**Crystals of space group P2 that contain tin: calculated band gap and lattice parameter a**

Below we give the band gap and lattice parameter a for 8 crystals of space group P2 that contain tin, as calculated with PBEsol in VASP. The mean atomic mass does not come from the calculations but follows directly from the formula.

| crystal | band gap (eV) | a (Å) | mean atomic mass (u) |
|---|---|---|---|
| SiGeSnO6 | 2.899 | 5.3645 | 35.05 |
| Na6WSnO8 | 2.617 | 5.4593 | 35.53 |
| SiSn3O8 | 1.607 | 4.5861 | 42.68 |
| SiGeSnS6 | 1.078 | 6.4332 | 45.75 |
| SiGeSnSe6 | 0.315 | 6.8325 | 77.03 |
| Hf3SnS8 | 0.166 | 5.6911 | 75.89 |
| Si4GeSn3 | 0.000 | 5.8483 | 67.64 |
| HfSiGeSnSe8 | 0.000 | 6.0982 | 85.81 |

- The band gap drops steadily through SiGeSnO6 2.899 eV, SiGeSnS6 1.078 eV, SiGeSnSe6 0.315 eV, where a single element descends its group.
- A higher mean atomic mass mostly goes with a smaller band gap in this set.
- SiGeSnSe6 and Si4GeSn3 illustrate a departure: the mean atomic mass is 77.03 u for SiGeSnSe6 and 67.64 u for Si4GeSn3, but the band gap of SiGeSnSe6 (0.315 eV) is larger than that of Si4GeSn3 (0.000 eV).
- The 3 crystals that contain oxygen have a mean band gap of 2.374 eV, and the remaining ones a mean band gap of 0.312 eV.

Band gaps calculated with PBEsol are usually smaller than measured ones.